# Results for molybdenum vacancies in crystals that contain nitrogen: maximum shift of a host atom and outward shift of the neighbours

In the table, calculated values of the maximum shift of a host atom and outward shift of the neighbours are given for 7 molybdenum vacancies in crystals that contain nitrogen. The calculations were performed with UPET 0.3.1 at the PET-OMAD-S level.

```
crystal   crystal structure                                      defect  max. shift of a host atom (Å)  mean outward shift of neighbours (Å)
ZrMoN2                P-6m2                Mo vacancy, cell of 31 atoms                          0.361                                 0.198
TaMoN2                 Pmm2                Mo vacancy, cell of 31 atoms                          0.077                                 0.073
WMo3N4                P-3m1  Mo vacancy (site 1 of 2), cell of 31 atoms                          0.180                                 0.025
TiMo3CN3               P3m1  Mo vacancy (site 3 of 3), cell of 31 atoms                          0.087                                 0.012
W3Mo2N5               P-6m2                Mo vacancy, cell of 39 atoms                          0.155                                 0.011
W3MoN4                 P3m1                Mo vacancy, cell of 31 atoms                          0.267                                 0.001
WMo7N8                   Cm  Mo vacancy (site 3 of 5), cell of 31 atoms                          0.145                                -0.005
```

Within this table, the maximum shift of a host atom shows no recognisable trend with the outward shift of the neighbours. The maximum shift of a host atom ranges from 0.077 Å for the Mo vacancy in TaMoN2 to 0.361 Å for the Mo vacancy in ZrMoN2.